For this part of the report, 11 crystals of three elements were calculated with MACE-MPA-0 in MACE, and their volume per atom, Debye temperature and bulk modulus are given in the table.

| crystal | structure | volume per atom (Å³) | elastic Debye temperature (K) | bulk modulus (GPa) |
|---|---|---|---|---|
| K5Sr2P3 | Fmmm | 33.00 | 242.66 | 21.2 |
| SrLaSn8 | Amm2 | 28.63 | 176.28 | 42.7 |
| InCuSe2 | Amm2 | 25.43 | 186.71 | 46.2 |
| LiTbPb | half-Heusler | 24.62 | 224.27 | 47.2 |
| ScAlAu | half-Heusler | 21.22 | 210.21 | 68.3 |
| PrPd2Sb2 | I4/mmm | 23.00 | 190.63 | 80.3 |
| Cu12Sn3Sb | Pmm2 | 14.54 | 256.22 | 103.8 |
| ScGa2N3 | Cm | 12.54 | 499.97 | 130.0 |
| TaVO4 | Pmn2_1 | 11.59 | 448.15 | 147.2 |
| LuInO3 | P3m1 | 12.78 | 263.47 | 155.7 |
| DyYN2 | P4/mmm | 14.80 | 523.72 | 160.1 |

Crystals with a higher bulk modulus tended to have a smaller volume per atom. DyYN2 and ScGa2N3 went against this. With 160.1 GPa, DyYN2 had a higher bulk modulus than ScGa2N3, which had 130.0 GPa. Even so, the volume per atom of DyYN2, 14.80 Å³, was larger than that of ScGa2N3, 12.54 Å³. The bulk modulus ranged from 21.2 GPa for K5Sr2P3 to 160.1 GPa for DyYN2.